### Calculated volume per atom and Fermi velocity for a set of crystals of space group Cmmm that contain germanium

I calculated the volume per atom and Fermi velocity of 7 crystals of space group Cmmm that contain germanium with PBEsol in VASP. The results are in the table.

| crystal | volume per atom (Å³) | mean Fermi velocity (×10⁵ m/s) |
|---|---|---|
| AlGe | 17.4 | 13.8 |
| CaGe2 | 22.8 | 7.7 |
| TiTaGe2 | 16.0 | 4.4 |
| Ti2SiGe | 14.8 | 3.7 |
| Cr3Ge | 12.0 | 3.1 |
| TiVGe2 | 14.8 | 3.1 |
| Fe2GeO | 11.5 | 2.6 |

The Fermi velocity ranges from 2.6 ×10⁵ m/s for Fe2GeO to 13.8 ×10⁵ m/s for AlGe. There is a tendency for the volume per atom to be larger in crystals whose Fermi velocity is higher. An exception is AlGe: its Fermi velocity is higher than that of CaGe2 (13.8 ×10⁵ m/s against 7.7 ×10⁵ m/s), yet its volume per atom is smaller (17.4 Å³ against 22.8 Å³).